Formation energy, shear modulus and volume per atom of crystals of space group F-43m

We begin with a table of 14 crystals of space group F-43m and their formation energy, shear modulus and volume per atom. The values come from calculations with PBEsol, carried out in VASP.

```
crystal,formation energy (eV/atom),shear modulus (GPa),volume per atom (Å³)
Be5Pt,-0.481,168.8,8.74
TiSi5N8,-1.154,179.0,8.75
Mg4SiGeO8,-2.662,109.3,9.74
CaMgAl4O8,-3.048,66.9,10.18
BaCaAlRuO6,-2.385,101.7,11.47
MnCoOsSi,-0.308,107.0,11.93
ZnCoRuGe,-0.180,84.5,12.35
BaSrZrTiO6,-3.311,101.3,13.28
TaAlCuPt,-0.409,36.7,14.80
LiZnPtSn,-0.532,29.3,15.64
ZnSO4,-1.454,9.0,19.68
BeMoO4,-2.291,27.2,19.73
CaY4CdSe8,-1.684,12.7,28.93
CsNaGeBr6,-1.091,5.4,35.32
```

If we compare the volume per atom with the shear modulus, we see a general tendency for a larger volume per atom to come with a lower shear modulus. The tendency is not without exceptions. Compare MnCoOsSi with CaMgAl4O8: the volume per atom of MnCoOsSi, 11.93 Å³, is larger than the 10.18 Å³ of CaMgAl4O8, and yet the shear modulus of MnCoOsSi, 107.0 GPa, is higher than that of CaMgAl4O8, 66.9 GPa. The 3 crystals that contain silicon have a mean shear modulus of 131.8 GPa, while the others average 58.5 GPa. The shear modulus of TiSi5N8, 179.0 GPa, is the highest in the table, while that of CsNaGeBr6, 5.4 GPa, is the lowest.